Listed here are 6 crystals of space group P4/nmm with their degree of spin polarisation near the Fermi level, elastic constant C11, volume per atom and maximum atomic spin moment, calculated at the PBEsol level using the unnamed code.

| crystal | degree of spin polarisation (%) | C11 (GPa) | volume per atom (Å³) | max. spin moment of an atom (μB) |
|---|---|---|---|---|
| LaMnAs | 77 | 148.13 | 19.9 | 1.28 |
| YMnGa | 44 | 130.45 | 18.9 | 2.41 |
| LaCrSbO | 31 | 146.58 | 19.9 | 2.37 |
| MnZnGe | 15 | 178.37 | 14.1 | 1.93 |
| VAu | 11 | 215.18 | 15.0 | 0.36 |
| LaCrPO | 11 | 177.73 | 16.9 | 1.77 |

The table shows a general trend of smaller maximum atomic spin moments in crystals with higher elastic constants C11. The tendency does not hold for MnZnGe and LaMnAs. The elastic constant C11 is 178.37 GPa for MnZnGe and 148.13 GPa for LaMnAs, so it is higher for MnZnGe, whereas the maximum atomic spin moment of MnZnGe (1.93 μB) is larger than that of LaMnAs (1.28 μB). Crystals that contain manganese, of which there are 3, average 152.32 GPa in elastic constant C11, while the others average 179.83 GPa. VAu has the highest elastic constant C11 in the table, at 215.18 GPa, while YMnGa has the lowest, at 130.45 GPa.